### Elastic constant C44 and formation energy in crystals that contain tin

This entry lists 14 crystals that contain tin together with their elastic constant C44 and formation energy, which I obtained from PBEsol calculations in VASP. The column with mean atomic mass is taken from the formula, not from any calculation.

```
crystal                mean atomic mass (u)  C44 (GPa)  formation energy (eV/atom)
MgGeSnS3 (P3m1)                          52      50.20                      -0.685
MgAgSn (half-Heusler)                    84      29.68                      -0.202
Ge3SnTe4 (R-3m)                         106      62.06                      -0.134
ZnAg2SnS4 (I-42m)                        66      26.15                      -0.379
Ti2SnBrN3 (P4/mmm)                       48      52.02                      -0.768
K4SnTe4 (P-43m)                          87       4.01                      -0.731
BaTi2SnO6 (Fm-3m)                        45     110.33                      -2.764
MgSnSeC (R3m)                            58       6.84                       0.400
TaCoSn (half-Heusler)                   120      81.18                      -0.342
Si9Sn (I-4)                              37      67.77                       0.038
NaSnSb (P4/nmm)                          88       3.23                      -0.129
Sn3N4 (Fd-3m)                            59     129.56                       0.036
CoNiCuSn (F-43m)                         75      97.52                       0.030
InCu2Sn (P-6m2)                          90      56.13                      -0.025
```

I see no clear relation between the mean atomic mass and the elastic constant C44 in this table. MgSnSeC and Sn3N4 have nearly the same mean atomic mass (58 u and 59 u), but clearly different values of elastic constant C44: 6.84 GPa and 129.56 GPa.